## Point defects in crystals that contain antimony: calculated defect formation energy and density of states near the Fermi level

This table collects the calculated defect formation energy and density of states near the Fermi level of 9 point defects in crystals that contain antimony. GPAW serves for all calculations, which use PBEsol.

| crystal | crystal structure | defect | defect formation energy (eV) | DOS within 0.4 eV of the Fermi level (states/eV per atom) |
|---|---|---|---|---|
| Ga2InSbAs2 | P3m1 | H interstitial, cell of 25 atoms | 1.2 | 0.12 |
| In2SbP | R3m | P interstitial, cell of 29 atoms | 1.8 | 0.14 |
| AlGa4Sb3As2 | R3m | Sb vacancy (next to 1 Al and 3 Ga), cell of 29 atoms | 2.7 | 0.16 |
| InBSbN | R3m | Sb-on-In antisite, cell of 28 atoms | 1.9 | 0.18 |
| In3SbPN | P3m1 | P-on-Sb antisite, cell of 24 atoms | -0.6 | 0.19 |
| BeAuSb | Cmc2_1 | Au-on-Sb antisite, cell of 24 atoms | 0.6 | 0.21 |
| Ga6Bi5Sb | Pmm2 | Ga vacancy (site 4 of 4), cell of 23 atoms | 1.0 | 0.36 |
| InAu2Sn2Sb | P-4m2 | Sn-on-Sb antisite, cell of 24 atoms | -0.3 | 0.41 |
| PdSbSe | P2_13 | C interstitial, cell of 25 atoms | 4.2 | 0.43 |

The highest defect formation energy belongs to the C interstitial in PdSbSe (4.2 eV) and the lowest defect formation energy to the P-on-Sb antisite in In3SbPN (-0.6 eV). The entries do not reveal a consistent dependence of the defect formation energy on the density of states near the Fermi level. Averaged over the 5 crystals that contain indium, the defect formation energy is 0.8 eV. The other crystals give a mean of 2.1 eV.